### Results for point defects in crystals that contain oxygen: change in volume per atom, distance to the site's neighbours and maximum atomic spin moment

Here we have 11 point defects in crystals that contain oxygen. Their change in volume per atom, distance to the site's neighbours and maximum atomic spin moment were computed with PBEsol, using the unnamed plane-wave code.

```json
[
  {"crystal": "SiO2", "crystal structure": "P3_221", "defect": "Na-doped, cell of 27 atoms", "change in volume (%)": 6.9, "mean distance to neighbours (Å)": 2.257, "max. spin moment of an atom (μB)": 0.4},
  {"crystal": "Ta2O5", "crystal structure": "Pmmn", "defect": "25% Mn", "change in volume (%)": -4.2, "mean distance to neighbours (Å)": 1.908, "max. spin moment of an atom (μB)": 1.5},
  {"crystal": "LiVMnO4", "crystal structure": "Cmcm", "defect": "12.5% N", "change in volume (%)": -2.8, "mean distance to neighbours (Å)": 1.775, "max. spin moment of an atom (μB)": 3.4},
  {"crystal": "MgZnO2", "crystal structure": "P-4m2", "defect": "Ag-doped, cell of 32 atoms", "change in volume (%)": 1.5, "mean distance to neighbours (Å)": 2.185, "max. spin moment of an atom (μB)": 0.3},
  {"crystal": "LaFeBi2O6", "crystal structure": "R3", "defect": "Ge-doped, cell of 30 atoms", "change in volume (%)": -3.6, "mean distance to neighbours (Å)": 1.984, "max. spin moment of an atom (μB)": 3.7},
  {"crystal": "SnO2", "crystal structure": "rutile", "defect": "3.12% As", "change in volume (%)": 3.7, "mean distance to neighbours (Å)": 2.429, "max. spin moment of an atom (μB)": 0.4},
  {"crystal": "Ca2VO3", "crystal structure": "C2/m", "defect": "Cr-doped, cell of 48 atoms", "change in volume (%)": 0.4, "mean distance to neighbours (Å)": 2.196, "max. spin moment of an atom (μB)": 3.1},
  {"crystal": "LaCuO2", "crystal structure": "R-3m", "defect": "25% Cd", "change in volume (%)": 3.3, "mean distance to neighbours (Å)": 2.084, "max. spin moment of an atom (μB)": 0.1},
  {"crystal": "ScFeBi2O6", "crystal structure": "R3", "defect": "Al-doped, cell of 40 atoms", "change in volume (%)": -1.4, "mean distance to neighbours (Å)": 1.956, "max. spin moment of an atom (μB)": 3.7},
  {"crystal": "GaInO3", "crystal structure": "P6_3/mmc", "defect": "Ni-doped, cell of 40 atoms", "change in volume (%)": -0.5, "mean distance to neighbours (Å)": 1.909, "max. spin moment of an atom (μB)": 0.7},
  {"crystal": "Ca2Nb2O7", "crystal structure": "Fd-3m", "defect": "Sn-doped, cell of 44 atoms", "change in volume (%)": 0.2, "mean distance to neighbours (Å)": 2.045, "max. spin moment of an atom (μB)": 0.2}
]
```

The distance to the site's neighbours runs from 1.775 Å for LiVMnO4 with 12.5% N up to 2.429 Å for SnO2 with 3.12% As. The change in volume per atom and the distance to the site's neighbours tend to go up together: where the change in volume per atom is larger, the distance to the site's neighbours is mostly larger as well.

The tendency does not hold for LaCuO2 with 25% Cd compared with Cr-doped Ca2VO3. Although the change in volume per atom of LaCuO2 with 25% Cd is larger, at 3.3 % against 0.4 %, its distance to the site's neighbours of 2.084 Å is smaller than the 2.196 Å of Cr-doped Ca2VO3. The same thing happens with Ni-doped GaInO3 and Ge-doped LaFeBi2O6. Here Ni-doped GaInO3 has the larger change in volume per atom, -0.5 % against -3.6 %, yet its distance to the site's neighbours is smaller: 1.909 Å for Ni-doped GaInO3 and 1.984 Å for Ge-doped LaFeBi2O6.